Each row gives band gap, density and lattice parameter c for one of 7 crystals of space group C2/m that contain silver. The numbers were calculated with vdW-DF-cx, using SIESTA 5.4.2.

\begin{tabular}{lrrr}
\hline
crystal & band gap (eV) & density (g/cm³) & c (Å) \\
\hline
Al3Cu3Ag2 & 0.00 & 7.1 & 5.67 \\
AgAuPd2 & 0.00 & 13.6 & 4.89 \\
Ag2CO3 & 0.19 & 6.1 & 6.76 \\
AgAsBr4 & 1.02 & 5.0 & 7.06 \\
AgSbCl4 & 1.51 & 3.8 & 6.97 \\
LaAgW2O8 & 2.74 & 7.5 & 7.38 \\
YAgW2O8 & 2.82 & 7.6 & 7.19 \\
\hline
\end{tabular}

LaAgW2O8 has the largest lattice parameter c here (7.38 Å). AgAuPd2 has the smallest (4.89 Å). On the whole, the band gap is larger in crystals whose lattice parameter c is larger. The tendency does not hold for AgAsBr4 compared with AgSbCl4. AgAsBr4 has the larger lattice parameter c, 7.06 Å against 6.97 Å. Its band gap of 1.02 eV is still smaller than the 1.51 eV of AgSbCl4.